Calculated band gaps of crystals that contain gold

Calculations with PBEsol+SOC, performed in GPAW 26.7.0, provide the band gaps of the 8 crystals that contain gold gathered in the following table. The structures used here had previously been relaxed with r2SCAN. The mean atomic mass is not a result of the calculations but follows directly from the chemical formula. A calculation of this type cannot tell us whether each crystal is possible to make. Some of those listed have only been described on paper.

```
crystal   structure  mean atomic mass (u)  band gap (eV)
RbAuH2S2         Pm                 58.10           1.04
NaAuH2S2         Pm                 47.68           1.01
LiAuH2S2         Pm                 45.01           0.64
AlAuS2        I-42d                 72.02           0.62
K3AuO         Pm-3m                 66.05           0.45
BaAu5        P6/mmm                187.03           0.00
Ag3Au      P6_3/mmc                130.15           0.00
GaAuO2     P6_3/mmc                 74.67           0.00
```

The band gap and the mean atomic mass broadly move in opposite directions: where the band gap is larger, the mean atomic mass is usually lower. An example of an exception is provided by RbAuH2S2 and LiAuH2S2. The band gap is larger for RbAuH2S2 (1.04 eV) than for LiAuH2S2 (0.64 eV), but the mean atomic mass is higher for RbAuH2S2, at 58.10 u against 45.01 u. The mean band gap is 0.83 eV among the 4 crystals that contain sulfur and 0.11 eV among the remaining ones.